The data cover 15 point defects in crystals that contain tellurium. Their maximum gap near the Fermi level and change in volume per atom were computed in the unnamed plane-wave code at the rVV10 level.

| crystal | crystal structure | defect | max. gap near the Fermi level (eV) | change in volume (%) |
|---|---|---|---|---|
| GeAs2Te4 | R-3m | 12.5% Bi | 0.2 | 2.493 |
| Ge2As2Te5 | P-3m1 | 12.5% Sb | 0.2 | 1.089 |
| W4Te3Se5 | Cm | Nb-doped, cell of 24 atoms | 0.7 | 0.592 |
| Ge4TeSeS2 | Pm | Bi-doped, cell of 32 atoms | 0.3 | 0.510 |
| BiTeF | P6_3mc | I-doped, cell of 24 atoms | 0.8 | 0.492 |
| GeSb2Te4 | R3m | Lu-doped, cell of 28 atoms | 0.3 | 0.138 |
| WMo3Te8 | P-6m2 | 4.17% Sb | 0.3 | -0.487 |
| WTe2 | P6_3/mmc | Cr-doped, cell of 24 atoms | 0.6 | -0.572 |
| WTeSe | P6_3mc | Cl-doped, cell of 24 atoms | 0.6 | -0.584 |
| GeSb2Te2S2 | R3m | 12.5% Cl | 0.4 | -0.749 |
| Sb2Te3 | R-3m | Nb-doped, cell of 35 atoms | 0.2 | -0.769 |
| YSiTe3 | P-31m | Cl-doped, cell of 30 atoms | 0.7 | -1.178 |
| Bi2Te3 | R-3m | Ge-doped, cell of 35 atoms | 0.3 | -1.444 |
| ScGe2SbTe5 | P3m1 | 25% Li | 0.3 | -1.482 |
| GeBi2Te4 | R-3m | Mo-doped, cell of 28 atoms | 0.2 | -1.777 |

The largest change in volume per atom in the table belongs to GeAs2Te4 with 12.5% Bi, at 2.493 %. The smallest belongs to Mo-doped GeBi2Te4, at -1.777 %. The change in volume per atom and the maximum gap near the Fermi level show no clear relation in this table.